Young's modulus and elastic constant C44 for crystals of two elements

For 17 crystals of two elements, the Young's modulus and elastic constant C44 below were calculated with PBEsol using the unnamed plane-wave code.

<table>
<tr><th>crystal</th><th>structure</th><th>Young's modulus (GPa)</th><th>C44 (GPa)</th></tr>
<tr><td>SnO2</td><td>I-42d</td><td>15.05</td><td>4.8</td></tr>
<tr><td>Li3Au</td><td>Fm-3m</td><td>29.45</td><td>28.3</td></tr>
<tr><td>CaLa</td><td>CsCl type</td><td>38.22</td><td>27.1</td></tr>
<tr><td>ZrV2</td><td>cubic Laves</td><td>39.33</td><td>11.0</td></tr>
<tr><td>Ge3C</td><td>P-3m1</td><td>119.46</td><td>45.6</td></tr>
<tr><td>LaPd5</td><td>P6/mmm</td><td>145.04</td><td>54.5</td></tr>
<tr><td>Ni2Cu7</td><td>P-31m</td><td>183.42</td><td>58.5</td></tr>
<tr><td>Fe3As</td><td>Pm-3n</td><td>215.58</td><td>58.8</td></tr>
<tr><td>Mn3Ge</td><td>Pm-3n</td><td>226.65</td><td>75.1</td></tr>
<tr><td>TiO2</td><td>fluorite</td><td>237.33</td><td>30.7</td></tr>
<tr><td>CoPt7</td><td>Fm-3m</td><td>242.38</td><td>107.4</td></tr>
<tr><td>NiPt3</td><td>Cu3Au type</td><td>261.55</td><td>121.2</td></tr>
<tr><td>MoO3</td><td>P6/mmm</td><td>264.83</td><td>55.3</td></tr>
<tr><td>Ta2Pt</td><td>I4/mcm</td><td>288.63</td><td>114.0</td></tr>
<tr><td>NiRu</td><td>P4/mmm</td><td>346.78</td><td>197.5</td></tr>
<tr><td>MoSi2</td><td>P6_222</td><td>385.79</td><td>149.4</td></tr>
<tr><td>WN</td><td>P6_3/mmc</td><td>604.73</td><td>241.8</td></tr>
</table>

A higher elastic constant C44 tends to go with a higher Young's modulus. The tendency fails for Ni2Cu7 compared with TiO2: elastic constant C44 58.5 GPa against 30.7 GPa, yet Young's modulus 183.42 GPa against 237.33 GPa, so its Young's modulus is lower despite its higher elastic constant C44.